## Crystals of three elements and their degree of spin polarisation near the Fermi level and maximum atomic spin moment

This table contains 15 crystals of three elements. Their degree of spin polarisation near the Fermi level and maximum atomic spin moment were computed with PBE+U in GPAW 26.7.0. Before the present calculations, all structures had been relaxed using PBEsol.

| crystal | structure | degree of spin polarisation (%) | max. spin moment of an atom (μB) |
|---|---|---|---|
| FeNi2O3 | P-3m1 | 99.23 | 3.67 |
| BaCoO3 | P6_3/mmc | 97.43 | 0.84 |
| BaFeO3 | P6_3/mmc | 79.73 | 3.51 |
| MgCoO3 | cubic perovskite | 77.16 | 2.08 |
| NbVO4 | Cmmm | 75.13 | 1.69 |
| CaCoO3 | cubic perovskite | 71.19 | 2.19 |
| TlCuF4 | R-3m | 70.83 | 0.57 |
| MnZnO2 | P3m1 | 70.31 | 4.47 |
| CdCoO3 | P4/mmm | 59.50 | 1.98 |
| SrCoO3 | cubic perovskite | 57.83 | 2.60 |
| TiNbO4 | I-4m2 | 56.37 | 0.34 |
| Ni2NF | R3m | 54.38 | 1.60 |
| TaVSe5 | I4mm | 46.39 | 1.85 |
| VGaSe4 | Cmmm | 13.74 | 1.69 |
| LaFeO3 | cubic perovskite | 5.19 | 4.20 |

- The degree of spin polarisation near the Fermi level ranges from 5.19 % for LaFeO3 to 99.23 % for FeNi2O3.
- No clear relation between the degree of spin polarisation near the Fermi level and the maximum atomic spin moment is apparent in this table.
- CaCoO3 and MnZnO2 are nearly alike in degree of spin polarisation near the Fermi level (71.19 % and 70.31 %) yet differ clearly in maximum atomic spin moment (2.19 μB and 4.47 μB).
- A steady fall of the degree of spin polarisation near the Fermi level is found along the series MgCoO3 77.16 %, CaCoO3 71.19 %, SrCoO3 57.83 %, where only one element changes down a group.